### Table of mean nearest-neighbour distance and work function for films with (001) faces

Calculated values of mean nearest-neighbour distance and work function are given below for 14 films with (001) faces. All calculations were performed with PBE in VASP.

\begin{tabular}{lrrrr}
\hline
crystal & crystal structure & film & mean nearest-neighbour distance (Å) & work function (eV) \\
\hline
Ta2NbC3(001) & I4/mmm & 20.2 Å & 2.1969 & 3.770 \\
Hf5CN4(001) & I4/m & 6.8 Å & 2.2145 & 2.434 \\
CoNiSi2(001) & P2\_1 & 13.4 Å & 2.3196 & 4.745 \\
Al3Ni2Cu2(001) & C2/m & 17.6 Å & 2.4657 & 4.428 \\
Zr3Hf2Si10(001) & – & 9 Å, Hf at the surface & 2.5398 & 4.370 \\
WSiGe(001) & Cmcm & 4.6 Å & 2.5517 & 4.757 \\
Ni3Sn2Sb2(001) & C2/m & 15.5 Å & 2.5702 & 4.157 \\
In2Ni3Sb2(001) & – & 10 Å, Ni at the surface & 2.5715 & 4.455 \\
AlCu2Ru2(001) & – & 7 Å, Cu at the surface & 2.5948 & 4.692 \\
Pt4Ir(001) & I4/m & 3.9 Å & 2.6542 & 5.748 \\
Ir(001) & fcc & 7.7 Å & 2.6685 & 5.580 \\
Pt2Ir(001) & Immm & 8.3 Å & 2.6866 & 5.430 \\
IrW(001) & Pmma & 19.4 Å & 2.7276 & 5.070 \\
LaScSb2(001) & – & 13 Å, Sc at the surface & 3.0357 & 4.522 \\
\hline
\end{tabular}

The work function is largest for Pt4Ir(001) and smallest for Hf5CN4(001), with values of 5.748 eV and 2.434 eV respectively. Where the work function is larger, the mean nearest-neighbour distance is usually larger too. An exception is seen for CoNiSi2(001) and Ni3Sn2Sb2(001): CoNiSi2(001) has the larger work function of the two (4.745 eV against 4.157 eV), yet its mean nearest-neighbour distance is smaller (2.3196 Å against 2.5702 Å). Averaged over the 4 crystals that contain iridium, the work function is 5.457 eV. The remaining crystals average 4.233 eV.